We calculated the minimum direct gap, effective electron mass and formation energy of 10 crystals that contain germanium with r2SCAN as implemented in VASP 6.6.1, and the table that follows reports the values obtained. The column giving the mean atomic mass is determined by the formula of each crystal rather than by the calculations.

| crystal | minimum direct gap (eV) | electron mass (mₑ) | formation energy (eV/atom) | mean atomic mass (u) |
|---|---|---|---|---|
| Ge2TeSe (R3m) | 0.81 | 0.240 | -0.0911 | 88.0 |
| Hf5GeN8 (R-3m) | 1.26 | 0.294 | -1.5478 | 76.9 |
| MgCdGePbO6 (R3) | 1.08 | 0.226 | -1.7024 | 51.3 |
| ZnGeO2 (Cmmm) | 1.05 | 0.332 | -1.0338 | 42.5 |
| ZrGe2O6 (Immm) | 1.48 | 0.283 | -1.9196 | 36.9 |
| Si5Ge7P16 (P1) | 0.53 | 0.375 | 0.0727 | 40.9 |
| Zr2GeO6 (P-3m1) | 2.76 | 1.342 | -2.8332 | 39.0 |
| Ge3Sn3N8 (Pm) | 1.13 | 0.175 | 0.0816 | 49.0 |
| YGe3H3O6 (R3m) | 2.54 | 0.847 | -1.5051 | 31.2 |
| TiSi2GeO8 (P3) | 4.96 | 3.589 | -2.7428 | 25.4 |

The mean atomic mass and the effective electron mass broadly move in opposite directions, so that crystals whose mean atomic mass is higher usually have a smaller effective electron mass. An exception to the trend appears when Ge2TeSe is compared with Ge3Sn3N8. The mean atomic mass of Ge2TeSe, 88.0 u, is higher than that of Ge3Sn3N8, 49.0 u, and still its effective electron mass is larger, 0.240 mₑ against 0.175 mₑ. In the results for ZnGeO2 and ZrGe2O6, the expected ordering is broken once more, as the effective electron mass of ZnGeO2, 0.332 mₑ, is larger than the 0.283 mₑ of ZrGe2O6, even though ZnGeO2 has the higher mean atomic mass, with 42.5 u compared with 36.9 u. Of all the crystals listed, TiSi2GeO8 shows the largest effective electron mass (3.589 mₑ) and Ge3Sn3N8 the smallest (0.175 mₑ).